The rows hold 7 crystals of three elements. Their minimum direct gaps are calculated values, obtained with G0W0@LDA in ABINIT 10.8.3. PBE was used for the relaxation that preceded these calculations. Unlike the other values, mean atomic mass is taken directly from the formula.

| crystal | structure | minimum direct gap (eV) | mean atomic mass (u) |
|---|---|---|---|
| Ga2AsP | R3m | 1.179 | 61.34 |
| Al2InAs3 | P3m1 | 0.922 | 65.59 |
| SrTiO3 | P4mm | 3.986 | 36.70 |
| Na3I2Cl | P-3m1 | 5.218 | 59.70 |
| RbMgF3 | cubic perovskite | 11.251 | 33.35 |
| RbTaO3 | Amm2 | 4.731 | 62.88 |
| ZrPtSi | half-Heusler | 2.494 | 104.80 |

The minimum direct gap of RbMgF3 is the largest here, at 11.251 eV. That of Al2InAs3 is the smallest, at 0.922 eV. Crystals with a higher mean atomic mass tend to have a smaller minimum direct gap. Na3I2Cl breaks the tendency. With 59.70 u, its mean atomic mass is higher than the 36.70 u of SrTiO3. Its minimum direct gap of 5.218 eV is larger than the 3.986 eV of SrTiO3.